# Calculated longitudinal speed of sound and maximum zone-centre phonon frequency without LO shift for crystals of space group Pmmm

This brief covers 15 crystals of space group Pmmm. The longitudinal speed of sound and maximum zone-centre phonon frequency without LO shift in the table come from my MACE-MPA-0 calculations in MACE.

```
crystal,longitudinal speed of sound (km/s),"max. phonon at Γ, no LO shift (cm⁻¹)"
MnNi2Pt,4.95,225.2
Hf2SiGeO8,6.82,886.7
TaNb3O8,6.97,607.9
BaSrZrRuO6,6.40,713.8
ZrHfSiSnO8,7.19,837.7
MnFe2Ni7Pt2,5.60,263.1
TaNbAl12Mo2,7.32,371.2
ZrHf3PC3,6.10,560.1
TaNbRu2,4.90,208.9
ZrTaSi2,5.15,350.6
HfGeO4,6.45,851.4
NiCuPdSn,4.59,204.7
FeCoNi2,6.26,257.6
Hf3WO8,6.19,659.9
Fe3Ni8Pt,5.96,263.6
```

Where the longitudinal speed of sound is higher, the maximum zone-centre phonon frequency without LO shift is usually higher too. I note an exception in TaNbAl12Mo2 and BaSrZrRuO6. The longitudinal speed of sound is 7.32 km/s for TaNbAl12Mo2 and 6.40 km/s for BaSrZrRuO6, and the maximum zone-centre phonon frequency without LO shift is 371.2 cm⁻¹ and 713.8 cm⁻¹, so the maximum zone-centre phonon frequency without LO shift of TaNbAl12Mo2 is lower. FeCoNi2 compared with ZrTaSi2 is a further case. Its longitudinal speed of sound is higher (6.26 km/s vs. 5.15 km/s), and its maximum zone-centre phonon frequency without LO shift is nevertheless lower (257.6 cm⁻¹ vs. 350.6 cm⁻¹).

I cannot tell from these calculations whether all the crystals listed can be made. Some of them exist only on paper.